Calculated band gaps for crystals of four elements

Below you find the band gaps of 7 crystals of four elements. None of these values were measured. They were calculated with PBEsol in Quantum ESPRESSO. One column is different from the others. The mean atomic mass comes from the formula, not from the calculations.

| crystal | band gap (eV) | mean atomic mass (u) |
|---|---|---|
| CoIrRu2Si8 (R3m) | 0.0 | 56 |
| Al5InP3N3 (Cm) | 0.0 | 32 |
| Sr2FeClO3 (P4/nmm) | 0.0 | 45 |
| B5SbAs2P2 (R3m) | 0.3 | 39 |
| Al2Ga5As4P3 (R3m) | 1.0 | 57 |
| BaGe3SnO9 (P-6c2) | 3.0 | 44 |
| ZrHf2GeO8 (Pm) | 3.8 | 54 |

Take the 3 crystals that contain oxygen. Their band gap averages 2.3 eV. The other crystals average 0.3 eV. Next, compare the mean atomic mass with the band gap. In this table, the two show no clear relation.